I calculated the volume per atom and elastic constant C33 for 15 crystals of three elements with r2SCAN, using the unnamed plane-wave code, and list the results below.

| crystal | volume per atom (Å³) | C33 (GPa) |
|---|---|---|
| Nb4CN3 (P4/mmm) | 10.863 | 678 |
| HfMoN (P3m1) | 13.688 | 446 |
| Ta4NbP5 (P-6m2) | 15.837 | 439 |
| CuScO2 (R-3m) | 12.710 | 395 |
| Mo2SbP (P-6m2) | 16.835 | 376 |
| TaAl10W (P312) | 15.500 | 284 |
| ZrAl6W (P4/mmm) | 16.007 | 272 |
| AlCuAg (P3m1) | 14.762 | 210 |
| AgGaS2 (P3m1) | 18.882 | 184 |
| TiAl2Ag (P4/mmm) | 16.127 | 168 |
| HfZn3Ga3 (R-3m) | 17.707 | 153 |
| BaHgO2 (R-3m) | 23.834 | 140 |
| In2CuAu (P-3m1) | 20.418 | 139 |
| BaCd2P2 (P-3m1) | 25.748 | 100 |
| ZrHfS4 (I-4m2) | 23.852 | 47 |

- I see a general tendency for the volume per atom to decrease as the elastic constant C33 increases.
- Mo2SbP goes against this. Its elastic constant C33 is higher than that of AlCuAg (376 GPa against 210 GPa), yet its volume per atom is larger (16.835 Å³ against 14.762 Å³).
- Of all entries, Nb4CN3 shows the highest elastic constant C33 (678 GPa) and ZrHfS4 the lowest (47 GPa).